**Calculated density of states near the Fermi level and surface energy for films with (101) faces**

The density of states near the Fermi level and surface energy of 10 films with (101) faces are tabulated below. I obtained them from calculations with PBE, carried out in FLEUR.

```
crystal,crystal structure,film,DOS within 0.2 eV of the Fermi level (states/eV per atom),surface energy (J/m²)
TiCu(101),P4/nmm,8.3 Å,1.025,2.2
NiRu(101),P4/mmm,8.5 Å,1.494,2.0
ZrH(101),P4_2/mmc,10.9 Å,0.759,1.5
LaRu2P2(101),I4/mmm,3.8 Å,1.194,1.5
MnGa(101),P4/mmm,8.7 Å,0.676,1.3
AgAu(101),P4/mmm,9.6 Å,0.312,0.8
PtSi4(101),P4/nbm,7.3 Å,0.313,0.8
LaCuSbO(101),P4/nmm,7.6 Å,0.355,0.6
CuO(101),P4_2/mmc,10.2 Å,0.615,0.6
Sn(101),I4_1/amd,14.2 Å,0.486,0.4
```

Crystals with a higher surface energy tend to have a higher density of states near the Fermi level as well, though not in every case. I find that AgAu(101) and Sn(101) break the tendency. AgAu(101) has the higher surface energy (0.8 J/m² to 0.4 J/m²), while its density of states near the Fermi level, 0.312 states/eV per atom, is lower than that of Sn(101), 0.486 states/eV per atom. The surface energy ranges from 0.4 J/m² for Sn(101) to 2.2 J/m² for TiCu(101).